This entry holds the density, volume per atom and density of states near the Fermi level of 13 crystals of space group Pnnm, as calculated with PBE in SIESTA. The mean atomic mass is not a calculated result. It follows directly from the formula.

| crystal | density (g/cm³) | mean atomic mass (u) | volume per atom (Å³) | DOS within 0.2 eV of the Fermi level (states/eV per atom) |
|---|---|---|---|---|
| LiO2 | 2.4 | 12.98 | 9.0 | 0.63 |
| FeB4 | 4.5 | 19.82 | 7.2 | 0.34 |
| RhS2 | 5.5 | 55.68 | 16.7 | 0.76 |
| AgAs2 | 6.1 | 85.90 | 23.3 | 0.28 |
| NiCuGe2 | 7.4 | 66.87 | 15.1 | 0.41 |
| CoCuGe2 | 7.5 | 66.93 | 14.8 | 0.60 |
| NiSb2 | 7.6 | 100.74 | 21.9 | 0.45 |
| ZrMoN2 | 7.9 | 53.80 | 11.3 | 0.47 |
| CoNiSn2 | 8.4 | 88.76 | 17.5 | 0.64 |
| RuMoN2 | 9.3 | 56.26 | 10.0 | 0.79 |
| CuPtGe2 | 9.9 | 100.97 | 16.9 | 0.34 |
| CuIrGe2 | 10.2 | 100.26 | 16.4 | 0.40 |
| TaMoN2 | 12.0 | 76.23 | 10.5 | 0.46 |

AgAs2 has the largest volume per atom here, at 23.3 Å³, and FeB4 the smallest, at 7.2 Å³. Broadly, a larger volume per atom comes with a higher mean atomic mass in this table, although the pattern is not strict. RhS2 and TaMoN2 go against this tendency. RhS2 has the larger volume per atom (16.7 Å³ against 10.5 Å³), yet its mean atomic mass is lower (55.68 u against 76.23 u). The same kind of departure appears for AgAs2 and CuPtGe2. Here AgAs2 reaches a larger volume per atom, 23.3 Å³ as opposed to 16.9 Å³, and still its mean atomic mass is lower, at 85.90 u compared with 100.97 u for CuPtGe2.